### Computed minimum direct gap and ionisation energy for films that contain antimony

This table collects PBEsol results for the minimum direct gap and ionisation energy of 8 films that contain antimony. I performed the calculations with VASP 6.6.1. For the crystal structures, I relied on a prior relaxation performed with r2SCAN.

```
crystal             crystal structure    film  minimum direct gap (eV)  ionisation energy (eV)
In6SbAs2P3(10-10)                P31m  19.5 Å                      0.5                    4.79
CdSiSbN(11-20)                   P3m1   9.8 Å                      0.7                    4.77
InSb(110)                 zinc blende   9.3 Å                      0.8                    4.60
Ga2SbAs(11-20)                   P3m1  10.6 Å                      0.8                    4.85
AlGa2In2Sb5(11-20)                R3m   4.5 Å                      1.3                    4.94
Al6SbAs3P2(010)                    Cm  12.1 Å                      1.5                    5.26
GaSb(10-10)                  wurtzite   3.8 Å                      1.5                    4.99
PbSbAsO6(11-20)                  P312   7.8 Å                      2.6                    7.19
```

A higher ionisation energy mostly goes along with a larger minimum direct gap in this set. An exception is found for In6SbAs2P3(10-10) and InSb(110): the ionisation energy of In6SbAs2P3(10-10) is higher (4.79 eV against 4.60 eV), yet its minimum direct gap is smaller (0.5 eV against 0.8 eV). At the upper end of the minimum direct gap values lies PbSbAsO6(11-20) with 2.6 eV. At the lower end lies In6SbAs2P3(10-10) with 0.5 eV.